### Volume per atom, density and minimum direct gap for crystals of space group Pnma that contain oxygen

Here are volume per atom, density and minimum direct gap for 15 crystals of space group Pnma that contain oxygen. The calculations used PBEsol and were carried out in the unnamed plane-wave code.

```
crystal,volume per atom (Å³),density (g/cm³),minimum direct gap (eV)
Li2O,7.6,2.2,5.7
Li3PO4,9.8,2.4,5.9
Na3PO4,13.9,2.5,3.9
ScAlO3,10.4,3.8,3.4
Sr3SiO,24.9,4.1,0.3
Al2GeO4F2,10.2,4.1,4.2
Cs2O,29.9,5.2,1.7
LaBO3,12.1,5.4,4.8
SrZnO2,13.5,5.7,2.2
Ag2HIO,20.3,5.9,1.4
Ba2GeO4,16.6,5.9,4.3
La3NbO7,14.8,6.3,3.0
SrHfO3,13.5,7.7,4.2
YTa3O9,11.5,8.6,2.8
LaTa3O9,12.1,8.7,2.8
```

The volumes per atom mostly run against the minimum direct gaps. A crystal with a larger minimum direct gap usually has a smaller volume per atom. Compare Ba2GeO4 with YTa3O9. The minimum direct gap of Ba2GeO4, 4.3 eV, is larger than the 2.8 eV of YTa3O9. The volume per atom of Ba2GeO4, 16.6 Å³, is larger than the 11.5 Å³ of YTa3O9. This goes against the tendency. The tendency also fails for Na3PO4 and LaTa3O9. Na3PO4 has the larger minimum direct gap of the two, with 3.9 eV compared to 2.8 eV. Its volume per atom of 13.9 Å³ is nevertheless larger than the 12.1 Å³ of LaTa3O9. The volume per atom ranges from 7.6 Å³ for Li2O to 29.9 Å³ for Cs2O.